### A table of crystals of space group Fd-3m with density and volume per atom

We ran PBE in the unnamed plane-wave code on 7 crystals of space group Fd-3m. What came out is the density and volume per atom you see in the table. One column doesn't come from the calculations: the mean atomic mass. You get that from the formula.

```
crystal	density (g/cm³)	volume per atom (Å³)	mean atomic mass (u)
CsV	3.89	39.21	91.9
RbOs	9.98	22.94	137.8
KIr	8.77	21.91	115.7
Al	2.57	17.46	27.0
Si3P4	2.85	17.31	29.7
Hg2Ru2O7	8.68	12.44	65.0
AlN	3.02	11.27	20.5
```

For the volume per atom, the two ends are CsV at 39.21 Å³ and AlN at 11.27 Å³. Now compare the mean atomic mass with the volume per atom. A higher mean atomic mass mostly comes with a larger volume per atom. But look at Hg2Ru2O7 and Al. Hg2Ru2O7 has the higher mean atomic mass, 65.0 u against 27.0 u. Yet its volume per atom is smaller: 12.44 Å³ against 17.46 Å³.